## Computed ionisation energy and band gap for films with (100) faces

Listed here are the ionisation energy and band gap of 11 films with (100) faces. Each value was computed with PBE+D3 in SIESTA. The geometries come from an earlier relaxation with PBEsol.

```
crystal         crystal structure    film  ionisation energy (eV)  band gap (eV)
Cd2HgF6(100)                 Immm   3.8 Å                    7.37          2.768
CsPbBr3(100)               I4/mcm   8.1 Å                    5.93          2.609
AlGaInSb3(100)               Imm2   8.9 Å                    4.46          0.723
Zn5Te4Se(100)                Imm2   8.5 Å                    5.22          2.241
Al2In3As5(100)               Imm2   4.2 Å                    5.25          1.732
Mg2SiSnN4(100)                I-4   9.4 Å                    4.96          0.156
MgSiN2(100)                Pna2_1  10.6 Å                    4.57          2.243
In5Sb2P3(100)               I-4m2   8.7 Å                    4.53          0.773
MgHg4S5(100)                I-4m2   6.2 Å                    5.24          1.293
Ga2O3(100)                   C2/m   6.0 Å                    7.01          2.225
Al2O3(100)                   C2/m  11.5 Å                    6.97          4.422
```

In general, the larger the band gap, the higher the ionisation energy. Not every pair fits. For MgSiN2(100) the band gap is 2.243 eV, for Al2In3As5(100) it is 1.732 eV, so MgSiN2(100) has the larger band gap. Its ionisation energy, 4.57 eV, is still lower than that of Al2In3As5(100), 5.25 eV. Crystals that contain indium, 3 of them, have a mean ionisation energy of 4.75 eV. The remaining ones have a mean of 5.91 eV.